### Crystals that contain arsenic: transverse speed of sound, elastic constant C13 and elastic constant C11

Calculations with MACE-MPA-0 in MACE 0.3.16 gave the transverse speed of sound, elastic constant C13 and elastic constant C11 listed here. The table holds 8 crystals that contain arsenic.

<table>
<tr><th>crystal</th><th>structure</th><th>transverse speed of sound (km/s)</th><th>C13 (GPa)</th><th>C11 (GPa)</th></tr>
<tr><td>Na2TaAsO6</td><td>R-3</td><td>3.044</td><td>78.09</td><td>288</td></tr>
<tr><td>La2AsO2</td><td>I4/mmm</td><td>2.419</td><td>64.70</td><td>167</td></tr>
<tr><td>GaAlAs2</td><td>P-4m2</td><td>2.803</td><td>59.63</td><td>130</td></tr>
<tr><td>MgSnAs2</td><td>I-42d</td><td>1.947</td><td>45.81</td><td>69</td></tr>
<tr><td>SrVNiAs2</td><td>I-4m2</td><td>2.188</td><td>43.79</td><td>107</td></tr>
<tr><td>AlInBiAs</td><td>P3m1</td><td>1.375</td><td>33.37</td><td>47</td></tr>
<tr><td>Cd2AsI</td><td>R-3m</td><td>0.981</td><td>24.31</td><td>60</td></tr>
<tr><td>KSr2AsCl2</td><td>P-6m2</td><td>1.901</td><td>5.87</td><td>44</td></tr>
</table>

Na2TaAsO6 has the highest elastic constant C11, at 288 GPa. KSr2AsCl2 has the lowest, at 44 GPa. Compare elastic constant C11 and elastic constant C13. In most cases, the crystal with the higher elastic constant C11 also has the higher elastic constant C13. The tendency does not hold for SrVNiAs2 and MgSnAs2. The elastic constant C11 is 107 GPa for SrVNiAs2 and 69 GPa for MgSnAs2. The elastic constant C13 is 43.79 GPa for SrVNiAs2 and 45.81 GPa for MgSnAs2, so lower for SrVNiAs2.